Computed bulk modulus, Young's modulus and longitudinal speed of sound of crystals of space group R3m

The table lists the bulk modulus, Young's modulus and longitudinal speed of sound of 12 crystals of space group R3m, calculated with MACE-MPA-0 in MACE 0.3.16. The calculations say nothing about whether every one of these crystals can be made. Some have only been described on paper.

```
crystal     bulk modulus (GPa)  Young's modulus (GPa)  longitudinal speed of sound (km/s)
RbK3SeS4                 14.58                  17.14                                3.19
VTl3Se3S                 23.69                  24.53                                2.32
SiSn2Pb7                 30.23                  20.09                                2.32
GaInSb2                  44.62                  54.37                                3.67
Zn2TeS                   48.70                  55.26                                3.97
AlIn3Sb3N                51.43                  43.69                                3.62
AlIn3SbAs3               52.22                  57.50                                4.01
GaIn3SbP3                59.79                  68.14                                4.45
GaIn4As2P3               60.35                  67.32                                4.44
GdYO2                    83.13                  80.33                                4.53
Zn3CdO4                 112.81                  88.24                                5.21
ZrCoSi2Ge2              116.14                 146.47                                5.70
```

Young's modulus: maximum 146.47 GPa (ZrCoSi2Ge2), minimum 17.14 GPa (RbK3SeS4). In most cases, the crystal with the higher longitudinal speed of sound also has the higher Young's modulus. RbK3SeS4 and VTl3Se3S go against this. RbK3SeS4 has the higher longitudinal speed of sound (3.19 km/s against 2.32 km/s), yet its Young's modulus is lower: 17.14 GPa against 24.53 GPa.